Each row holds one of 20 crystals of two elements, with its elastic constant C11, longitudinal speed of sound, maximum zone-centre phonon frequency without LO shift and bulk modulus as calculated by PET-OMat-S in UPET.

| crystal | structure | C11 (GPa) | longitudinal speed of sound (km/s) | max. phonon at Γ, no LO shift (cm⁻¹) | bulk modulus (GPa) |
|---|---|---|---|---|---|
| FePt3 | Cu3Au type | 275.82 | 4.18 | 180.07 | 204.64 |
| Rh3Ge | Cu3Au type | 271.38 | 5.29 | 220.82 | 208.92 |
| VRu3 | Cu3Au type | 356.65 | 6.27 | 177.04 | 259.29 |
| AgSn3 | P-6m2 | 71.32 | 2.99 | 132.57 | 51.28 |
| HfIr3 | Cu3Au type | 414.97 | 4.88 | 170.11 | 270.76 |
| CoCu | R-3m | 305.19 | 5.41 | 270.48 | 168.94 |
| BaAl2 | cubic Laves | 92.08 | 4.79 | 205.25 | 43.13 |
| Ni3Ru | Cu3Au type | 273.08 | 5.71 | 246.69 | 206.26 |
| SnP | rock salt | 148.66 | 4.61 | 95.85 | 65.79 |
| LuH2 | fluorite | 136.56 | 4.22 | 1187.64 | 88.48 |
| Cr3Ge2 | P-6m2 | 212.19 | 4.75 | 326.56 | 71.09 |
| SiC | R-3m | 494.63 | 11.97 | 952.34 | 172.36 |
| ZrMo2 | cubic Laves | 249.50 | 5.49 | 322.28 | 182.86 |
| ZnAu3 | Cu3Au type | 137.14 | 3.06 | 135.26 | 125.48 |
| Nb5W2 | I4/mmm | 289.32 | 4.61 | 231.52 | 199.57 |
| ZrIr3 | Cu3Au type | 400.65 | 5.15 | 199.00 | 260.86 |
| FeAu7 | Fm-3m | 145.67 | 3.01 | 149.14 | 135.94 |
| Al3Co | Cu3Au type | 210.22 | 7.09 | 398.89 | 132.48 |
| Th2Zn | I4/mcm | 105.59 | 3.06 | 148.79 | 67.16 |
| Ta2Re3 | R-3m | 455.40 | 4.90 | 191.03 | 280.16 |

The data show a tendency for the bulk modulus to follow the elastic constant C11, so crystals with a higher elastic constant C11 mostly show a higher bulk modulus. Compare SiC with Rh3Ge: SiC has a higher elastic constant C11 (494.63 GPa against 271.38 GPa), and still its bulk modulus is lower (172.36 GPa against 208.92 GPa).